Computed density, band gap and volume per atom of crystals that contain hydrogen

The table lists the density, band gap and volume per atom of 12 crystals that contain hydrogen, calculated with PBE in GPAW 26.7.0.

```
crystal          structure  density (g/cm³)  band gap (eV)  volume per atom (Å³)
NaPH6                 R-3m              1.4           0.41                   8.8
ZrH2              fluorite              5.6           0.00                   9.2
NaCuPdH4             I-4m2              4.5           0.00                  10.3
ZrHO          half-Heusler              5.7           0.00                  10.6
ZnInH3    cubic perovskite              5.3           0.00                  11.5
CaH2                  Pnma              2.0           3.00                  11.9
SrHF          half-Heusler              3.6           4.59                  16.7
BaSrH4              P4/mmm              3.4           0.75                  18.9
BaHCl               P4/nmm              4.0           3.49                  23.8
KLiHI                 P4mm              2.6           3.90                  28.1
CsH              CsCl type              3.9           2.60                  28.5
RbH               P6_3/mmc              2.2           3.26                  33.0
```

In general, where the band gap is larger, the volume per atom is larger too. Compare SrHF and CsH. The band gap of SrHF is larger, 4.59 eV against 2.60 eV, yet its volume per atom of 16.7 Å³ is smaller than the 28.5 Å³ of CsH. Measured volumes are usually slightly smaller than those from PBE, so the densities from PBE are usually slightly too low.